Below are the heat capacity at 300 K, elastic constant C11 and basal-plane thermal expansion coefficient at 300 K of 15 crystals of two elements. All values were calculated with PET-OMAD-S using UPET.

| crystal | isobaric heat capacity at 300 K (J/(K·mol of atoms)) | C11 (GPa) | basal-plane thermal expansion coefficient at 300 K (×10⁻⁶/K) |
|---|---|---|---|
| PtPb (NiAs type) | 25.8 | 110.7 | 27.94 |
| SnTe (R3m) | 25.1 | 72.6 | 13.87 |
| Ag2F (CdI2 type) | 24.9 | 127.6 | 26.79 |
| Hf2Si (I4/mcm) | 23.5 | 218.4 | 6.12 |
| Li3Ga2 (R-3m) | 22.9 | 98.2 | 28.56 |
| AlNi (R-3m) | 22.9 | 218.2 | 16.10 |
| TaSi2 (I4/mmm) | 22.6 | 238.9 | 7.41 |
| SiSn (P3m1) | 22.5 | 99.8 | 3.00 |
| CrSi2 (P6_222) | 20.6 | 402.5 | 9.02 |
| TaN (I4_1md) | 19.5 | 607.2 | 9.41 |
| SnO2 (I4_1/amd) | 19.1 | 286.8 | −1.52 |
| V2C (CdI2 type) | 18.2 | 427.8 | 6.42 |
| BeS (wurtzite) | 18.2 | 183.1 | 4.83 |
| GeO2 (rutile) | 17.5 | 281.2 | 6.92 |
| BeO (P4_2/mnm) | 13.3 | 300.2 | 0.50 |

On the whole, the elastic constant C11 goes down as the heat capacity at 300 K goes up, although some crystals may not fit the trend. A case that breaks the pattern is Hf2Si next to SiSn. Its heat capacity at 300 K is higher, 23.5 J/(K·mol of atoms) compared with 22.5 J/(K·mol of atoms), and still its elastic constant C11 is higher, 218.4 GPa compared with 99.8 GPa. TaN comes out on top for elastic constant C11 with 607.2 GPa, while SnTe sits at the bottom with 72.6 GPa.